## Computed maximum shift of a host atom and defect formation energy for a set of point defects in crystals that contain tellurium

The following table gathers calculated values of the maximum shift of a host atom and defect formation energy for 10 point defects in crystals that contain tellurium. All of them come from MACE-MPA-0+D3(BJ) calculations carried out in MACE.

```
crystal       crystal structure                                                                       defect  max. shift of a host atom (Å)  defect formation energy (eV)
Cd3TeSeS                   P3m1                             Te-on-S antisite (site 2 of 2), cell of 36 atoms                           0.36                           0.5
Mo4Te2Se3S3                  Pm                                   Se vacancy (site 2 of 3), cell of 23 atoms                           0.03                           3.0
BiSb3Te6                     Pm                                   Sb vacancy (site 3 of 3), cell of 29 atoms                           0.24                           1.0
Ga2In2Te5S                   Cm                                            Ga interstitial, cell of 31 atoms                           0.83                           0.4
Mo4Te3Se4S                 P3m1                                           Se-on-S antisite, cell of 48 atoms                           0.13                           0.2
HfGeTe4                  Cmc2_1                                            Ge interstitial, cell of 37 atoms                           0.24                           1.2
BiTe                      P-3m1                                             B interstitial, cell of 37 atoms                           0.30                           2.7
Bi2Sb2Te3Se3                R3m                                   Sb vacancy (site 2 of 2), cell of 29 atoms                           0.19                           1.4
Mo4TeSe7                   P3m1                            Te-on-Mo antisite (site 4 of 4), cell of 48 atoms                           0.39                           4.0
Ga3InTeSe3                 P3m1  Ga interstitial, −2.4% biaxial strain in the (0001) plane, cell of 33 atoms                           0.19                           0.6
```

The maximum shift of a host atom spans a range from 0.03 Å for the Se vacancy in Mo4Te2Se3S3 to 0.83 Å for the Ga interstitial in Ga2In2Te5S. Knowing the defect formation energy of a crystal here tells us little about its maximum shift of a host atom, since the two do not appear to be related in any clear way.

All defects considered here are neutral. Their energies are given for atoms exchanged with the pure elements.